## Calculated work function and density of states near the Fermi level of films that contain aluminium

Calculations with PBEsol in GPAW give the work function and density of states near the Fermi level of the 15 films that contain aluminium shown in the table.

| crystal | crystal structure | film | work function (eV) | DOS within 0.2 eV of the Fermi level (states/eV per atom) |
|---|---|---|---|---|
| AlFe(110) | CsCl type | 6.0 Å | 4.810 | 1.27 |
| Ti2AlC(11-20) | P6_3/mmc | 7.6 Å | 3.223 | 0.80 |
| Al4Ni3(001) | C2/m | 9.0 Å | 4.519 | 0.55 |
| Ta2AlGa4In(100) | – | 8 Å, In at the surface | 4.460 | 0.54 |
| Al5Ni2(110) | – | 10 Å, Ni at the surface | 4.593 | 0.50 |
| TaAlGa2(100) | I-4m2 | 7.6 Å | 4.506 | 0.49 |
| Al2NiRh(110) | P4/mmm | 10.4 Å | 4.835 | 0.47 |
| Sr2Ca3Al5Si5(11-20) | – | 10 Å, Sr at the surface | 3.726 | 0.46 |
| Al9Cu7Ru2(10-10) | – | 7 Å, Ru at the surface | 4.260 | 0.45 |
| AlGaPt2(110) | – | 9 Å, Ga at the surface | 4.759 | 0.44 |
| LiAl2Rh(110) | Heusler | 10.6 Å | 4.361 | 0.42 |
| Al3NiPt(11-20) | P3m1 | 6.2 Å | 4.715 | 0.39 |
| Al2Ag3(111) | – | 12 Å, Al at the surface | 4.315 | 0.34 |
| Al2Ru2Ge(001) | – | 14 Å, Ge at the surface | 4.464 | 0.26 |
| Al3Rh2Ir(001) | C2/m | 19.0 Å | 4.979 | 0.26 |

No consistent connection between density of states near the Fermi level and work function appears in the table.